Mean nearest-neighbour distance and density for crystals that contain platinum

This page gathers mean nearest-neighbour distance and density for 8 crystals that contain platinum. None of these numbers are measured. They come from PBEsol calculations run in SIESTA.

```
crystal	structure	mean nearest-neighbour distance (Å)	density (g/cm³)
NiPtSiGe	Pmn2_1	2.374	10.3
Al4CoNiPt2	Pm	2.450	9.7
Fe2Ni9Pt	P4/mmm	2.456	10.6
Ga4Ni3Pt	Cmmm	2.517	10.6
FeCoPtMo	P4/nmm	2.599	12.9
PtTe2	Pa-3	2.735	10.2
TiPt3	Cu3Au type	2.754	17.8
Pt3Sb	I4/mmm	2.784	17.6
```

Pt3Sb comes out on top in mean nearest-neighbour distance, at 2.784 Å, while NiPtSiGe sits at the bottom with 2.374 Å. Crystals with a larger mean nearest-neighbour distance tend to have a higher density as well, though not in every case. An example that breaks the pattern: PtTe2 (mean nearest-neighbour distance 2.735 Å, density 10.2 g/cm³) and Fe2Ni9Pt (mean nearest-neighbour distance 2.456 Å, density 10.6 g/cm³). Although the mean nearest-neighbour distance of PtTe2 is larger, its density is lower.